Calculated minimum direct gap and volume per atom of crystals of four elements

The table lists the minimum direct gap and volume per atom of 8 crystals of four elements, which I calculated with PBEsol in SIESTA.

```
crystal             minimum direct gap (eV)  volume per atom (Å³)
Cs2NaBiCl6 (Fm-3m)                      3.8                31.565
MgZnSi2O6 (Cm)                          3.5                10.130
Rb2ScTlCl6 (Fm-3m)                      3.2                32.109
Zr2HfTiO8 (P-1)                         2.4                12.050
Mg2ZnSe2S (Cmc2_1)                      2.4                24.149
Mg2Zn2SeS3 (P3m1)                       1.9                21.846
ZrSn2PbO6 (P4/mmm)                      1.2                14.702
Si3Ge3SnC (Cm)                          0.3                19.572
```

The largest volume per atom I found is that of Rb2ScTlCl6 (32.109 Å³). The smallest volume per atom is that of MgZnSi2O6 (10.130 Å³). Across these crystals, the volume per atom shows no clear dependence on the minimum direct gap. Taking the 3 crystals that contain oxygen separately, I get a mean volume per atom of 12.294 Å³. The other crystals average 25.848 Å³.